### Crystals that contain indium: minimum direct gaps

For 12 crystals that contain indium, the minimum direct gaps were computed with HSE06, using VASP. The results are given in the table. All structures used here were first relaxed with r2SCAN. Keep in mind that the mean atomic mass is taken from the formula and is not an outcome of the calculations.

| crystal | structure | mean atomic mass (u) | minimum direct gap (eV) |
|---|---|---|---|
| TiInAu | half-Heusler | 119.89 | 1.162 |
| GaInSbAs | Pmm2 | 95.31 | 0.169 |
| In4As3P | Cm | 89.38 | 0.634 |
| In2Pb2O5 | Ima2 | 80.45 | 2.353 |
| In5AsP3N | Imm2 | 75.60 | 0.524 |
| Sr2In2O5 | Ima2 | 53.88 | 2.299 |
| Al2InAsP2 | Cm | 50.94 | 2.386 |
| YGaIn2O6 | P-6m2 | 48.43 | 3.276 |
| HfIn4Si2GeO14 | Cm | 45.03 | 4.295 |
| Rb2NaInF6 | Fm-3m | 42.27 | 7.778 |
| LiMg2InS4 | I-42m | 37.33 | 3.840 |
| Al3InO6 | C2/m | 29.18 | 5.119 |

Crystals with a larger minimum direct gap mostly have a lower mean atomic mass, though this is a tendency and not a strict rule. TiInAu and In5AsP3N go against this trend. TiInAu has the larger minimum direct gap of the two (1.162 eV against 0.524 eV), yet its mean atomic mass (119.89 u) is higher than that of In5AsP3N (75.60 u).

Whether all of these crystals can be made is not something these calculations show, and some of them exist only on paper.